# Calculated bulk modulus, shear modulus and maximum zone-centre phonon frequency without LO shift of crystals of space group Pm

Listed here are 9 crystals of space group Pm with their bulk modulus, shear modulus and maximum zone-centre phonon frequency without LO shift. The values come from calculations with PET-OMat-S, run in UPET.

| crystal | bulk modulus (GPa) | shear modulus (GPa) | max. phonon at Γ, no LO shift (cm⁻¹) |
|---|---|---|---|
| GaIn2TlSb4 | 37 | 17.6 | 184 |
| Si5Sn3 | 58 | 31.1 | 444 |
| Cu3Au3Sn2 | 90 | 14.0 | 169 |
| Al4In4P3N5 | 105 | 52.5 | 695 |
| NiPd3Si3Ge | 139 | 49.1 | 373 |
| Ti2NiWSi4 | 163 | 59.3 | 449 |
| ZrHfTa2Si4 | 165 | 101.0 | 412 |
| HfW3Si3Ge | 196 | 90.6 | 450 |
| CoNi2PdB4 | 250 | 91.7 | 761 |

The shear modulus ranges from 14.0 GPa for Cu3Au3Sn2 to 101.0 GPa for ZrHfTa2Si4. In most cases, a crystal whose shear modulus is higher also has a higher bulk modulus. Against the trend, GaIn2TlSb4 combines a higher shear modulus than Cu3Au3Sn2 (17.6 GPa versus 14.0 GPa) with a lower bulk modulus (37 GPa versus 90 GPa).